Mean nearest-neighbour distance and density of states near the Fermi level of crystals of two elements

The table lists the mean nearest-neighbour distance and density of states near the Fermi level of 18 crystals of two elements, calculated with rev-vdW-DF2 in VASP 6.6.1.

| crystal | structure | mean nearest-neighbour distance (Å) | DOS within 0.2 eV of the Fermi level (states/eV per atom) |
|---|---|---|---|
| BiI | CsCl type | 3.477 | 0.865 |
| PbSe | NiAs type | 3.103 | 0.033 |
| ZrTe3 | P2_1/m | 2.921 | 0.343 |
| CuAg7 | Fm-3m | 2.862 | 0.289 |
| Hg2Pd | P4/mmm | 2.807 | 0.431 |
| PdSn4 | Ccce | 2.805 | 0.332 |
| In2Se3 | P-3m1 | 2.732 | 0.267 |
| IrRu2 | CdI2 type | 2.655 | 0.950 |
| Mg4Pd | Ccce | 2.649 | 0.418 |
| InCu2 | P6_3/mmc | 2.599 | 0.193 |
| FeCo3 | Cu3Au type | 2.483 | 1.131 |
| Ni3S2 | R32 | 2.240 | 0.411 |
| BS | NiAs type | 2.220 | 0.187 |
| MoN | NiAs type | 2.171 | 0.480 |
| FeS | P4/nmm | 2.165 | 0.527 |
| CrN | WC type | 2.014 | 0.696 |
| WO2 | rutile | 1.975 | 0.258 |
| CuO2 | Fmmm | 1.815 | 0.667 |

Among the listed crystals, the density of states near the Fermi level is highest for FeCo3 (1.131 states/eV per atom) and lowest for PbSe (0.033 states/eV per atom). In this set of crystals, the mean nearest-neighbour distance does not follow the density of states near the Fermi level in any clear way.